### Lattice parameter a and bulk modulus computed for crystals with the wurtzite structure

The table lists the lattice parameter a and bulk modulus of 8 crystals with the wurtzite structure, calculated with vdW-DF-C09 in SIESTA 5.4.2.

\begin{tabular}{lrr}
\hline
crystal & a (Å) & bulk modulus (GPa) \\
\hline
BN & 2.556 & 381 \\
BP & 3.212 & 165 \\
ZnO & 3.240 & 155 \\
GaP & 3.869 & 79 \\
AlP & 3.884 & 83 \\
InP & 4.182 & 64 \\
InAs & 4.327 & 55 \\
InSb & 4.627 & 42 \\
\hline
\end{tabular}

Crystals with a larger lattice parameter a mostly have a lower bulk modulus. AlP and GaP run counter to this tendency. The lattice parameter a of AlP (3.884 Å) exceeds that of GaP (3.869 Å), whereas the bulk modulus of AlP (83 GPa) is higher than that of GaP (79 GPa). The mean lattice parameter a is 4.379 Å among the 3 crystals that contain indium and 3.352 Å among the rest.